# Computed band gap on the k-point mesh and maximum atomic spin moment of selected crystals that contain cobalt

Using PBE+U as implemented in VASP, the band gap on the k-point mesh and maximum atomic spin moment of 9 crystals that contain cobalt were calculated. The results are shown below. Gaps under 0.1 eV are given as zero.

```
crystal      structure  gap on the k-point mesh (eV)  max. spin moment of an atom (μB)
GdCo9Ge4        I4/mcm                           0.0                              6.94
Gd2Ga8Co        P4/mmm                           0.0                              6.91
Na4Co2O5        P2_1/c                           1.5                              2.86
FeCo2F9             P1                           2.2                              4.39
Cs2Co2Si2O7       Pnn2                           2.7                              2.66
Y2CoO4            Cmce                           2.3                              2.61
GdCo4B          P6/mmm                           0.0                              7.01
Rb3ZnCo2F9          Cm                           3.3                              2.78
EuCoRh8Si2    I4_1/amd                           0.0                              6.64
```

In general, the maximum atomic spin moment tends to be smaller where the band gap on the k-point mesh is larger, though not in every case. Rb3ZnCo2F9 goes against this trend. Its band gap on the k-point mesh is larger than that of Y2CoO4, 3.3 eV against 2.3 eV. Yet its maximum atomic spin moment is larger, 2.78 μB against 2.61 μB. The 3 crystals that contain gadolinium have a mean band gap on the k-point mesh of 0.0 eV, and the others one of 2.0 eV.